The bulk modulus and Young's modulus of crystals of four elements

The table below lists the bulk modulus and Young's modulus of 13 crystals of four elements, all of which were calculated with MACE-MPA-0 in MACE.

```
crystal	structure	bulk modulus (GPa)	Young's modulus (GPa)
Mg2InAgSe4	Cm	42.02	38
LiCrAsCl	P3m1	40.63	48
MgPbTeSe	R3m	42.14	55
MgZn3Cd2O6	P3m1	106.22	79
Li2CdGeO4	Pmn2_1	79.46	96
Al3BP3N	Amm2	100.55	125
CaCu3Os4O12	Im-3	218.33	150
Al2Ni2Cu3Pt3	Pm	162.83	163
RuOs3GeSn3	P1	167.31	197
Zr4W3MoSi8	Pm	179.56	206
HfTiSn2O8	P-1	190.71	236
BaSr2Hf3O9	P-3m1	162.06	242
Fe4NiPtB6	C2/m	247.25	243
```

Among these crystals, Fe4NiPtB6 has the highest Young's modulus, at 243 GPa, while Mg2InAgSe4 has the lowest, at 38 GPa. The table suggests that a higher Young's modulus goes, more often than not, with a higher bulk modulus.

Against this trend, BaSr2Hf3O9 combines a higher Young's modulus than CaCu3Os4O12 (242 GPa versus 150 GPa) with a bulk modulus that is lower (162.06 GPa versus 218.33 GPa). The 3 crystals that contain magnesium have a mean Young's modulus of 57 GPa, against 171 GPa for the remaining ones. The bulk modulus of BaSr2Hf3O9 and of Fe4NiPtB6 differs clearly (162.06 GPa and 247.25 GPa) even though their Young's modulus is nearly identical (242 GPa and 243 GPa).